### Calculated gap between filled and empty levels, defect formation energy and maximum shift of a host atom for point defects in crystals that contain oxygen

Using VASP 6.6.1 at the PBE level, we calculated the gap between filled and empty levels, defect formation energy and maximum shift of a host atom of 11 point defects in crystals that contain oxygen. The values are listed below.

```json
[
  {"crystal": "MgO", "crystal structure": "rock salt", "defect": "O vacancy, cell of 31 atoms", "gap between filled and empty levels (eV)": 3.01, "defect formation energy (eV)": 1.2, "max. shift of a host atom (Å)": 0.01},
  {"crystal": "Mg5Zn2O7", "crystal structure": "C2/m", "defect": "Zn-on-Mg antisite (site 3 of 3), cell of 28 atoms", "gap between filled and empty levels (eV)": 2.56, "defect formation energy (eV)": 2.9, "max. shift of a host atom (Å)": 0.03},
  {"crystal": "Li5CuSO2", "crystal structure": "P4/mmm", "defect": "Li-on-Cu antisite, cell of 36 atoms", "gap between filled and empty levels (eV)": 2.49, "defect formation energy (eV)": -1.5, "max. shift of a host atom (Å)": 0.04},
  {"crystal": "ZnO", "crystal structure": "P4_2/mnm", "defect": "O vacancy, cell of 31 atoms", "gap between filled and empty levels (eV)": 1.68, "defect formation energy (eV)": 0.9, "max. shift of a host atom (Å)": 0.22},
  {"crystal": "MgZn2O3", "crystal structure": "Cmc2_1", "defect": "O vacancy (next to 3 Mg and 1 Zn), cell of 23 atoms", "gap between filled and empty levels (eV)": 1.09, "defect formation energy (eV)": 5.3, "max. shift of a host atom (Å)": 0.28},
  {"crystal": "KAlMo2O8", "crystal structure": "P-3m1", "defect": "Mo vacancy, cell of 35 atoms", "gap between filled and empty levels (eV)": 0.63, "defect formation energy (eV)": 12.1, "max. shift of a host atom (Å)": 1.81},
  {"crystal": "Zn2SiO4", "crystal structure": "I-42d", "defect": "Cu interstitial, cell of 29 atoms", "gap between filled and empty levels (eV)": 0.00, "defect formation energy (eV)": 3.9, "max. shift of a host atom (Å)": 1.21},
  {"crystal": "CuRhO2", "crystal structure": "R-3m", "defect": "Cu-on-Rh antisite, cell of 28 atoms", "gap between filled and empty levels (eV)": 0.00, "defect formation energy (eV)": 0.3, "max. shift of a host atom (Å)": 0.10},
  {"crystal": "MgZn2CdO4", "crystal structure": "P3m1", "defect": "H interstitial, cell of 49 atoms", "gap between filled and empty levels (eV)": 0.00, "defect formation energy (eV)": 0.6, "max. shift of a host atom (Å)": 1.13},
  {"crystal": "MgZn4O5", "crystal structure": "R3m", "defect": "Zn interstitial, cell of 31 atoms", "gap between filled and empty levels (eV)": 0.00, "defect formation energy (eV)": 3.5, "max. shift of a host atom (Å)": 0.76},
  {"crystal": "SrTiO3", "crystal structure": "cubic perovskite", "defect": "Sr-on-Ti antisite, cell of 35 atoms", "gap between filled and empty levels (eV)": 0.00, "defect formation energy (eV)": 9.0, "max. shift of a host atom (Å)": 0.46}
]
```

At the top of the range for maximum shift of a host atom is the Mo vacancy in KAlMo2O8, with 1.81 Å. At the bottom is the O vacancy in MgO, with 0.01 Å. The gap between filled and empty levels and the maximum shift of a host atom broadly move in opposite directions. A crystal with a larger gap between filled and empty levels will usually have a smaller maximum shift of a host atom, though not always. The Mo vacancy in KAlMo2O8 and the Cu-on-Rh antisite in CuRhO2 go against this tendency. The gap between filled and empty levels is larger for the Mo vacancy in KAlMo2O8 (0.63 eV) than for the Cu-on-Rh antisite in CuRhO2 (0.00 eV), whereas the maximum shift of a host atom of the Mo vacancy in KAlMo2O8, 1.81 Å, is larger than that of the Cu-on-Rh antisite in CuRhO2, 0.10 Å.

The defects considered here carry no charge. Their energies are given for atoms exchanged with the pure elements.